Computed band gaps of crystals that contain oxygen

We calculated the band gaps of 6 crystals that contain oxygen with revM11, using VASP, and collected the results in the table below. The geometries come from an earlier relaxation with r2SCAN. Unlike the other columns, the mean atomic mass is simply worked out from the formula.

<table>
<tr><th>crystal</th><th>structure</th><th>mean atomic mass (u)</th><th>band gap (eV)</th></tr>
<tr><td>PbO2</td><td>Pa-3</td><td>80</td><td>4.1</td></tr>
<tr><td>SnO2</td><td>Pa-3</td><td>50</td><td>8.2</td></tr>
<tr><td>Ba2TaAsO6</td><td>Fm-3m</td><td>63</td><td>8.6</td></tr>
<tr><td>Ba2TaBiO6</td><td>R-3</td><td>76</td><td>8.7</td></tr>
<tr><td>GeO2</td><td>Pa-3</td><td>35</td><td>8.8</td></tr>
<tr><td>SiO2</td><td>Pa-3</td><td>20</td><td>12.9</td></tr>
</table>

Looking at the band gap, SiO2 comes out on top with 12.9 eV, and PbO2 comes last with 4.1 eV. On the whole, the band gap goes down as the mean atomic mass goes up: where the mean atomic mass is higher, the band gap is mostly smaller. One exception is Ba2TaBiO6 compared with SnO2: Ba2TaBiO6 has the higher mean atomic mass of the two (76 u against 50 u), yet its band gap is larger (8.7 eV against 8.2 eV). Going down the group in the series SiO2 12.9 eV, GeO2 8.8 eV, SnO2 8.2 eV, PbO2 4.1 eV, the band gap decreases at every step.